**Values of surface energy, density of states at the Fermi level, mean nearest-neighbour distance and work function across films with (010) faces**

Below are calculated surface energy, density of states at the Fermi level, mean nearest-neighbour distance and work function for 10 films with (010) faces. The method throughout is PBEsol, and the code is the unnamed code.

| crystal | crystal structure | film | surface energy (J/m²) | DOS at the Fermi level (states/eV per atom) | mean nearest-neighbour distance (Å) | work function (eV) |
|---|---|---|---|---|---|---|
| HgSnPb2(010) | Cm | 5.1 Å | 0.38 | 0.4 | 3.06 | 4.104 |
| ZrTa(010) | Cmmm | 11.9 Å | 1.80 | 1.5 | 2.85 | 4.087 |
| HfTiGe2(010) | P2_1/m | 7.6 Å | 1.73 | 0.6 | 2.57 | 3.786 |
| TiTaSi2(010) | Pmc2_1 | 10.0 Å | 2.75 | 0.5 | 2.46 | 4.245 |
| CoRh(010) | Amm2 | 7.4 Å | 2.72 | 1.5 | 2.44 | 4.979 |
| NiPtSiGe(010) | Pmn2_1 | 10.8 Å | 1.67 | 0.3 | 2.37 | 4.766 |
| VCoCu(010) | Imm2 | 3.5 Å | 2.91 | 1.3 | 2.34 | 4.569 |
| Ni2SiGe(010) | Pmc2_1 | 16.9 Å | 2.25 | 0.5 | 2.28 | 4.467 |
| AlBP2(010) | Cm | 5.0 Å | 1.08 | 0.2 | 2.03 | 5.030 |
| Nb2VWO8(010) | Cmm2 | 3.4 Å | 1.11 | 0.4 | 1.94 | 4.963 |

- Although TiTaSi2(010) and CoRh(010) are close in surface energy (2.75 J/m² and 2.72 J/m²), they are well apart in density of states at the Fermi level (0.5 states/eV per atom and 1.5 states/eV per atom).
- There is a rough trend in the table: a higher surface energy mostly comes with a higher density of states at the Fermi level.
- Take TiTaSi2(010) (surface energy 2.75 J/m², density of states at the Fermi level 0.5 states/eV per atom) and ZrTa(010) (surface energy 1.80 J/m², density of states at the Fermi level 1.5 states/eV per atom). The first has the higher surface energy, but its density of states at the Fermi level is lower, which goes against the trend.